Calculated values of ionisation energy, band gap and mean nearest-neighbour distance for 13 films with (11-20) faces are given below. All runs used r2SCAN in VASP.

| crystal | crystal structure | film | ionisation energy (eV) | band gap (eV) | mean nearest-neighbour distance (Å) |
|---|---|---|---|---|---|
| MgZnTe2(11-20) | R3m | 4.4 Å | 5.936 | 3.2 | 2.61 |
| PbSbAsO6(11-20) | P312 | 10.4 Å | 7.443 | 3.1 | 1.90 |
| MgZn2Se3(11-20) | P3m1 | 4.1 Å | 6.179 | 3.0 | 2.39 |
| MgCdTe2(11-20) | R3m | 4.6 Å | 5.936 | 2.9 | 2.74 |
| Mg2PCl(11-20) | P-6m2 | 11.2 Å | 5.066 | 2.0 | 2.54 |
| In3AsP2(11-20) | P3m1 | 4.2 Å | 5.517 | 2.0 | 2.51 |
| AlIn2SbAs2(11-20) | P3m1 | 8.6 Å | 5.092 | 1.2 | 2.58 |
| CdO(11-20) | wurtzite | 5.5 Å | 5.874 | 1.1 | 2.14 |
| GaAgO2(11-20) | R-3m | 9.0 Å | 5.389 | 1.1 | 1.96 |
| CaCd2P2(11-20) | P-3m1 | 8.6 Å | 4.476 | 1.1 | 2.66 |
| Ge4SnTe4Se(11-20) | R3m | 4.2 Å | 4.971 | 1.0 | 2.73 |
| TiSiC2(11-20) | P3m1 | 6.5 Å | 4.278 | 1.0 | 1.86 |
| AlGa4Sb2As3(11-20) | R3m | 6.2 Å | 5.153 | 0.4 | 2.51 |

The ionisation energy and the mean nearest-neighbour distance did not follow each other in any clear way here. At the top of the range for mean nearest-neighbour distance stood MgCdTe2(11-20) with 2.74 Å, and at the bottom stood TiSiC2(11-20) with 1.86 Å.